The density, mean nearest-neighbour distance and formation energy shown here were obtained from PBEsol calculations in VASP for 7 crystals that contain nickel.

```
crystal     structure  density (g/cm³)  mean nearest-neighbour distance (Å)  formation energy (eV/atom)
CoNi2IrSi4         Pm              8.1                               2.2930                      −0.634
NiRh2            Immm             11.7                               2.5721                       0.031
CoNi3Si8         Pmmm              5.0                               2.3041                      −0.512
Ni3Sn2O2         R-3m              7.4                               2.0974                      −0.540
NiCu             C2/m              9.4                               2.4511                       0.026
AlCoNi4Si4       Cmmm              6.6                               2.3702                      −0.493
NiCu        NiAs type              9.4                               2.4699                       0.018
```

I found that a higher formation energy usually went together with a larger mean nearest-neighbour distance. An exception to this was Ni3Sn2O2: its formation energy (−0.540 eV/atom) was higher than that of CoNi2IrSi4 (−0.634 eV/atom), but its mean nearest-neighbour distance (2.0974 Å) was smaller than that of CoNi2IrSi4 (2.2930 Å). The mean formation energy was −0.546 eV/atom for the 3 crystals that contain silicon and −0.116 eV/atom for the remaining ones.